Density of states near the Fermi level, net spin moment per atom and degree of spin polarisation near the Fermi level across a set of crystals of space group P4/mmm that contain oxygen

Using VASP with optB88-vdW, the density of states near the Fermi level, net spin moment per atom and degree of spin polarisation near the Fermi level were calculated for 6 crystals of space group P4/mmm that contain oxygen, and the results are gathered in the table. The crystal structures had been relaxed beforehand with PBE. Note on the columns: the mean atomic mass is derived from the formula, not from the calculations.

\begin{tabular}{lrrrr}
\hline
crystal & mean atomic mass (u) & DOS within 0.2 eV of the Fermi level (states/eV per atom) & net moment per atom (μB) & degree of spin polarisation (\%) \\
\hline
Sr2TiRuO6 & 42 & 0.4 & 0.07 & 21 \\
NaLaRu2O6 & 46 & 0.7 & 0.08 & 10 \\
KTi2FeO6 & 29 & 0.2 & 0.50 & 91 \\
LiLaRu2O6 & 44 & 0.7 & 0.11 & 12 \\
KLaRu2O6 & 48 & 0.7 & 0.07 & 9 \\
LaYFe2O6 & 44 & 0.5 & 0.54 & 71 \\
\hline
\end{tabular}

Broadly, crystals with a higher mean atomic mass also tend to have a higher density of states near the Fermi level.